Density and volume per atom of crystals of three elements

For 9 crystals of three elements, the density and volume per atom were calculated with LDA using SIESTA, and the results are given below. Unlike the other columns, the mean atomic mass is determined by the composition alone and does not come from the calculations.

```
crystal          structure  density (g/cm³)  volume per atom (Å³)  mean atomic mass (u)
MgIn2Se4             I-42d              5.4                  25.1                    81
KTaO3                  R-3              6.2                  14.4                    54
KBiS2                 R-3m              5.0                  26.0                    78
Mg3ZnO4               C2/m              4.6                   9.2                    25
YPt3B                Pm-3m             14.7                  15.4                   137
InWO3     cubic perovskite              9.4                  12.2                    69
TiAlCu2               P4mm              6.5                  13.0                    50
Hg6SeS5               P3m1              7.9                  25.3                   120
InCu2Ag              P-3m1              9.6                  15.1                    87
```

Among the listed crystals, the density of YPt3B is highest and that of Mg3ZnO4 is lowest, with 14.7 g/cm³ and 4.6 g/cm³ respectively. In general, a higher mean atomic mass goes with a higher density in this table, although the relation does not hold for every pair. An exception to this tendency is KBiS2: its mean atomic mass is higher than that of TiAlCu2 (78 u against 50 u), yet its density is lower (5.0 g/cm³ against 6.5 g/cm³). That KBiS2 is less dense than TiAlCu2 while having heavier atoms is accounted for by the room each atom occupies, 26.0 Å³ compared with 13.0 Å³.